Calculated maximum atomic spin moment and maximum gap near the Fermi level for point defects in crystals that contain zirconium

The table below lists 9 point defects in crystals that contain zirconium with their maximum atomic spin moment and maximum gap near the Fermi level. All values were calculated with PBEsol in CP2K 2026.2. All calculations start from structures relaxed beforehand with r2SCAN.

\begin{tabular}{lrrrr}
\hline
crystal & crystal structure & defect & max. spin moment of an atom (μB) & max. gap near the Fermi level (eV) \\
\hline
ZrSiO4 & I4\_1/amd & Ta-doped, cell of 48 atoms & 0.9 & 4.0 \\
ZrHfO4 & Pc & 6.25\% N & 0.7 & 3.0 \\
Li2ZrTeO6 & R3 & Nb-doped, cell of 40 atoms & 0.2 & 2.9 \\
Zr2HfTiO8 & I-4 & Zr vacancy (4-fold site), cell of 23 atoms & 0.6 & 2.7 \\
ZrO2 & I4\_1/amd & N-doped, cell of 30 atoms & 0.9 & 2.2 \\
Zr3TiO8 & I-42m & Bi-doped, cell of 24 atoms & 0.3 & 2.1 \\
ZrHf3O8 & I-42m & V-doped, cell of 24 atoms & 1.0 & 2.1 \\
ZrTi2Pb3O9 & Pm & 5.56\% N & 0.7 & 1.6 \\
ZrHfSe4 & – & Zr vacancy, sheet, cell of 23 atoms & 0.4 & 0.7 \\
\hline
\end{tabular}

The largest maximum atomic spin moment in the table belongs to V-doped ZrHf3O8, with 1.0 μB, and the smallest to Nb-doped Li2ZrTeO6, with 0.2 μB. The maximum gap near the Fermi level does not follow the maximum atomic spin moment in any clear way in this set.